### Computed maximum atomic spin moment and effective electron mass for crystals that contain oxygen

For 8 crystals that contain oxygen, maximum atomic spin moment and effective electron mass were calculated with PBEsol+U, using SIESTA. The results are tabulated below. The crystal structures used here had been relaxed with PBEsol. Mean atomic mass is not a calculated result. It follows from the formula.

```
crystal           max. spin moment of an atom (μB)  mean atomic mass (u)  electron mass (mₑ)
NiO (R-3m)                                   1.649                 37.35               1.054
MnGa2O4 (spinel)                             4.659                 36.91               0.267
CuCrO2 (C2/m)                                2.749                 36.88               0.842
NbVO4 (P2_1)                                 1.786                 34.64               2.146
YTiAl2O6 (I-42m)                             0.928                 28.67               1.292
NaMnO2 (P-1)                                 3.810                 27.48               1.482
MnAl2O4 (spinel)                             4.609                 24.70               0.371
LiMnPO4 (Pnma)                               4.673                 22.41               0.474
```

Of all entries, LiMnPO4 shows the largest maximum atomic spin moment (4.673 μB) and YTiAl2O6 the smallest (0.928 μB). The table shows effective electron mass falling as maximum atomic spin moment rises. Crystals with a larger maximum atomic spin moment mostly have a smaller effective electron mass. NbVO4 and YTiAl2O6 break the pattern. Maximum atomic spin moment: 1.786 μB for NbVO4, 0.928 μB for YTiAl2O6. Effective electron mass: 2.146 mₑ for NbVO4, 1.292 mₑ for YTiAl2O6, so the effective electron mass of NbVO4 is larger. The 4 crystals that contain manganese have a mean maximum atomic spin moment of 4.438 μB. The others average 1.778 μB.